## Density of states near the Fermi level and work function, calculated for films that contain gold

Using PBE in VASP, the density of states near the Fermi level and work function were calculated for 11 films that contain gold, and the results are tabulated below.

| crystal | crystal structure | film | DOS within 0.2 eV of the Fermi level (states/eV per atom) | work function (eV) |
|---|---|---|---|---|
| Fe2CuAuBi2(001) | P-4m2 | 7.6 Å | 1.06 | 3.8 |
| ScAgAu(100) | – | 7 Å, Au at the surface | 0.78 | 3.8 |
| Al4AuPd(11-20) | R-3m | 6.4 Å | 0.48 | 4.5 |
| CoAu4(311) | – | 12 Å, Co at the surface | 0.90 | 5.1 |
| Ni2Cu2Ag2AuSn(110) | – | 9 Å, Au at the surface | 0.48 | 4.6 |
| AuPtSn2(11-20) | P-3m1 | 6.4 Å | 0.59 | 4.3 |
| InCuAuSn(10-10) | – | 8 Å, In at the surface | 0.36 | 3.9 |
| Cu2Au3(111) | – | 12 Å, Cu at the surface | 0.33 | 4.4 |
| MgAlAu2(10-10) | P6_3/mmc | 3.8 Å | 0.39 | 4.2 |
| AuPdSn8(100) | C222 | 6.6 Å | 0.39 | 3.9 |
| SrAu2(11-20) | P6/mmm | 12.0 Å | 0.29 | 3.5 |

Sorting by work function does not bring the density of states near the Fermi level into any clear order. The density of states near the Fermi level of Fe2CuAuBi2(001) is the highest in the table, at 1.06 states/eV per atom, and that of SrAu2(11-20) the lowest, at 0.29 states/eV per atom.